# Defect formation energy and density of states near the Fermi level for point defects in crystals that contain sulfur

The table below lists the defect formation energy and density of states near the Fermi level of 12 point defects in crystals that contain sulfur, calculated with PBEsol in VASP.

```
crystal,crystal structure,defect,defect formation energy (eV),DOS within 0.4 eV of the Fermi level (states/eV per atom)
YPbPS,P4/mmm,"S-on-P antisite, cell of 32 atoms",-1.08,0.1
ZrWCS,P-6m2,"O interstitial, cell of 33 atoms",-0.90,0.4
GaCuS2,R-3m,"Cu vacancy, cell of 27 atoms",0.07,0.4
NiS2,Pa-3,"Ni-on-S antisite, cell of 24 atoms",0.70,0.7
In2Co3S2,R-3m,"N interstitial, cell of 29 atoms",0.88,0.6
Zr2CS,P6_3/mmc,"H interstitial, cell of 33 atoms",0.96,0.2
Pd4S,P-42_1c,"S vacancy, cell of 39 atoms",1.54,0.7
InAgTeS,R3m,"Ag-on-S antisite, cell of 28 atoms",1.57,0.4
Ba2Ag2CS,P-6m2,"S interstitial, cell of 25 atoms",2.58,0.3
NbWS4,–,"S vacancy (next to 2 Nb and 1 W), sheet, cell of 35 atoms",2.91,0.5
CuS,P6_3/mmc,"Cu-on-S antisite (5-fold site), cell of 36 atoms",3.08,0.3
TiS,NiAs type,"S interstitial, cell of 37 atoms",3.68,0.6
```

In this set of crystals, the density of states near the Fermi level does not follow the defect formation energy in any clear way. The defect formation energy ranges from −1.08 eV for the S-on-P antisite in YPbPS to 3.68 eV for the S interstitial in TiS. Although the defect formation energy of the S vacancy in Pd4S (1.54 eV) is close to that of the Ag-on-S antisite in InAgTeS (1.57 eV), their density of states near the Fermi level differs clearly, at 0.7 states/eV per atom and 0.4 states/eV per atom.

Each defect is neutral, and its energy is given for atoms exchanged with the pure elements.